## Calculated effective hole mass and minimum direct gap across crystals that contain molybdenum

Calculations with optB88-vdW in CP2K supplied the effective hole mass and minimum direct gap shown here for 15 crystals that contain molybdenum. Prior to these calculations, PBE+D3(BJ) was used to relax the structures. Values of mean atomic mass follow from the formula alone.

| crystal | hole mass (mₑ) | minimum direct gap (eV) | mean atomic mass (u) |
|---|---|---|---|
| W3MoS8 (Imm2) | 0.65 | 1.550 | 75.3 |
| WMoS4 (P-6m2) | 0.68 | 1.571 | 68.0 |
| WMoS4 (Pmma) | 0.69 | 1.465 | 68.0 |
| WMo2Se3S3 (Cm) | 0.74 | 1.354 | 78.8 |
| WMoSe2S2 (Pm) | 0.77 | 1.470 | 83.6 |
| WMoSe3S (Cm) | 0.83 | 1.160 | 91.5 |
| WMo2Se4S2 (Cm) | 0.83 | 1.208 | 84.0 |
| WMoSe4 (C2/m) | 0.86 | 1.221 | 99.3 |
| WMoSe4 (Pmmn) | 0.90 | 1.090 | 99.3 |
| WMoSe4 (Pmma) | 0.91 | 1.081 | 99.3 |
| Mo4SeS7 (P3m1) | 0.96 | 1.216 | 57.3 |
| WMoTeSe3 (Pmn2_1) | 1.01 | 0.951 | 107.4 |
| WMoTe4 (Cm) | 1.20 | 1.079 | 131.7 |
| MoTeSe (Pm) | 1.28 | 1.090 | 100.8 |
| CdMoTeO6 (P-42_1m) | 1.85 | 3.219 | 48.0 |

Values of minimum direct gap range from 0.951 eV for WMoTeSe3 up to 3.219 eV for CdMoTeO6. Sorting by mean atomic mass shows a tendency: the higher the mean atomic mass, the smaller the minimum direct gap, with some departures.

WMoSe2S2 and Mo4SeS7 run against this tendency: WMoSe2S2 has the higher mean atomic mass of the two (83.6 u against 57.3 u), yet its minimum direct gap is larger (1.470 eV against 1.216 eV). Of the entries, 10 contain selenium. Their mean minimum direct gap is 1.184 eV, against 1.777 eV for the remainder.